Here we look at 12 crystals of space group R-3. For each one, the table gives the transverse speed of sound, Poisson's ratio, elastic constant C13 and density, calculated with PET-OMat-S using UPET.

```
crystal    transverse speed of sound (km/s)  Poisson's ratio  C13 (GPa)  density (g/cm³)
Cr2Te3                                  2.0             0.19         19             6.38
NiWF6                                   2.0             0.17         24             5.19
Li3CoF6                                 2.7             0.31         33             3.14
MgTiSe3                                 2.3             0.31         37             4.54
LiFePO4                                 2.6             0.37         42             3.14
TiFeBi2O6                               2.3             0.32         52             7.87
TaAl10Cu                                2.7             0.34         62             4.42
FeCo3Se8                                3.1             0.24         69             7.23
MgTiO3                                  4.7             0.28         82             3.78
Li2NbBiO6                               3.5             0.26         88             5.83
MgRuO3                                  3.0             0.35        123             5.36
W3MoO12                                 4.5             0.21        138             6.12
```

Crystals with a higher transverse speed of sound mostly have a higher elastic constant C13 as well. The trend is not followed by Li3CoF6 and TiFeBi2O6. The transverse speed of sound of Li3CoF6 is higher (2.7 km/s, against 2.3 km/s for TiFeBi2O6), while the elastic constant C13 of Li3CoF6, at 33 GPa, is lower than the 52 GPa of TiFeBi2O6. The crystals that contain oxygen, 6 in all, have a mean transverse speed of sound of 3.4 km/s, while the other crystals have a mean of 2.5 km/s. One caution: these calculations can't show whether every crystal here can be made. Some are only known on paper.